# Table of band gaps for crystals that contain magnesium

This table holds calculated band gaps for 10 crystals that contain magnesium. The method is PW91, and the program is FLEUR. Before these calculations, the structures had been relaxed with r2SCAN. The mean atomic mass is read off the formula. It is not an output of the calculations.

| crystal | mean atomic mass (u) | band gap (eV) |
|---|---|---|
| MgSnTeSe (P3m1) | 87 | 0.34 |
| Mg2ZnO3 (C2/m) | 27 | 2.72 |
| Mg2ZnO3 (P-3m1) | 27 | 3.21 |
| Mg2ZnCdO4 (P4/mmm) | 36 | 0.30 |
| MgZrO3 (cubic perovskite) | 33 | 0.80 |
| MgS (rock salt) | 28 | 2.82 |
| RbKMg2F6 (Fm-3m) | 29 | 7.41 |
| MgCdSn2S4 (Cmmm) | 63 | 0.00 |
| MgCdGeSnO6 (R3) | 42 | 1.71 |
| Mg2ZnCdSe4 (P4/mmm) | 68 | 0.00 |

Crystals with a larger band gap mostly have a lower mean atomic mass. Mg2ZnO3 (C2/m) and RbKMg2F6 are one counterexample. The band gap of RbKMg2F6 (7.41 eV) is larger than that of Mg2ZnO3 (C2/m) (2.72 eV), but the mean atomic mass of RbKMg2F6 (29 u) is higher than that of Mg2ZnO3 (C2/m) (27 u). Averaged over the 4 crystals that contain cadmium, the band gap is 0.50 eV. Over the remaining ones it is 2.88 eV.

Band gaps calculated with PW91 are usually smaller than measured ones.